## Table of maximum atomic spin moment and density of states near the Fermi level for films that contain boron

The maximum atomic spin moment and density of states near the Fermi level given here for 12 films that contain boron are results of r2SCAN calculations carried out with VASP. Prior to these calculations, the structures had been relaxed with PBEsol.

```
crystal          crystal structure                    film  max. spin moment of an atom (μB)  DOS within 0.2 eV of the Fermi level (states/eV per atom)
FeNiB(110)                    Fmmm                   3.6 Å                              2.92                                                       0.66
Mn2B(100)                   I4/mcm                   7.5 Å                              3.44                                                       0.64
MnB(001)                      Pnma                   6.1 Å                              3.26                                                       0.58
FeB(110)                  I4_1/amd                   5.1 Å                              2.22                                                       0.54
AlFe2B2(100)                  Cmmm                   7.2 Å                              1.97                                                       0.49
Fe4B3(001)                    C2/c                   3.7 Å                              2.76                                                       0.43
CrB2(10-11)                 P6/mmm                   5.8 Å                              1.27                                                       0.41
FeNiB2(010)                 Pmc2_1                  11.7 Å                              1.82                                                       0.39
Fe3NiB4(001)                     –  8 Å, Ni at the surface                              2.15                                                       0.39
Cr3W2B10(11-20)                  –   7 Å, W at the surface                              1.88                                                       0.36
Fe2MoB4(001)                  Immm                  12.5 Å                              2.11                                                       0.36
FeB4(001)                     Pnnm                   7.5 Å                              1.19                                                       0.20
```

The maximum atomic spin moment ranges from 1.19 μB for FeB4(001) to 3.44 μB for Mn2B(100). Where the maximum atomic spin moment is larger, the density of states near the Fermi level is usually higher too. Fe2MoB4(001) does not follow this tendency. Compared with CrB2(10-11), it has the larger maximum atomic spin moment (2.11 μB against 1.27 μB), but the lower density of states near the Fermi level (0.36 states/eV per atom against 0.41 states/eV per atom).